# A table of defect formation energy, maximum shift of a host atom and outward shift of the neighbours for titanium vacancies

The table lists the defect formation energy, maximum shift of a host atom and outward shift of the neighbours of 15 titanium vacancies. All values were calculated with MACE-MPA-0 in MACE.

| crystal | crystal structure | defect | defect formation energy (eV) | max. shift of a host atom (Å) | mean outward shift of neighbours (Å) |
|---|---|---|---|---|---|
| TiSi2O6 | C222 | Ti vacancy, cell of 35 atoms | 16.631 | 0.09 | -0.04 |
| SrCaTi2O6 | I-42m | Ti vacancy, cell of 39 atoms | 14.170 | 0.32 | 0.16 |
| ZrHfTi2O8 | I-4m2 | Ti vacancy (site 2 of 2), cell of 35 atoms | 14.107 | 0.17 | 0.08 |
| KLaTi2O6 | P4/mmm | Ti vacancy, cell of 39 atoms | 14.005 | 0.31 | 0.10 |
| TiTaWC3 | Amm2 | Ti vacancy (site 1 of 2), cell of 23 atoms | 5.344 | 0.13 | 0.05 |
| TiSi2C3 | I-4m2 | Ti vacancy, cell of 53 atoms | 4.950 | 0.33 | 0.33 |
| TiNbSi4 | F222 | Ti vacancy, cell of 35 atoms | 3.625 | 0.12 | -0.03 |
| Zr2TiN3 | P-3m1 | Ti vacancy, cell of 23 atoms | 3.311 | 0.10 | 0.10 |
| ZrTiN2 | R-3m | Ti vacancy, cell of 27 atoms | 3.288 | 0.12 | 0.11 |
| TiTaNb2N4 | P3m1 | Ti vacancy, +1.5% biaxial strain in the (0001) plane, cell of 31 atoms | 2.907 | 0.09 | 0.05 |
| TiPtSi | Pnma | Ti vacancy, cell of 23 atoms | 2.841 | 0.10 | -0.02 |
| TiTaN2 | P-3m1 | Ti vacancy, cell of 35 atoms | 2.313 | 0.19 | 0.09 |
| Ti3Au | Pm-3n | Ti vacancy, cell of 31 atoms | 2.136 | 0.16 | -0.02 |
| Ti2Ga2PtRh | P-6m2 | Ti vacancy, cell of 35 atoms | 2.068 | 0.34 | -0.04 |
| TiPdSi2 | Pmc2_1 | Ti vacancy, cell of 31 atoms | 1.854 | 0.22 | -0.11 |

In this set, the maximum shift of a host atom and the outward shift of the neighbours seem to vary independently of each other. In the table, 4 crystals contain nitrogen. Their mean maximum shift of a host atom is 0.12 Å, compared with 0.21 Å for the rest.

These energies are for neutral defects, taking the pure elements as the source and sink of atoms.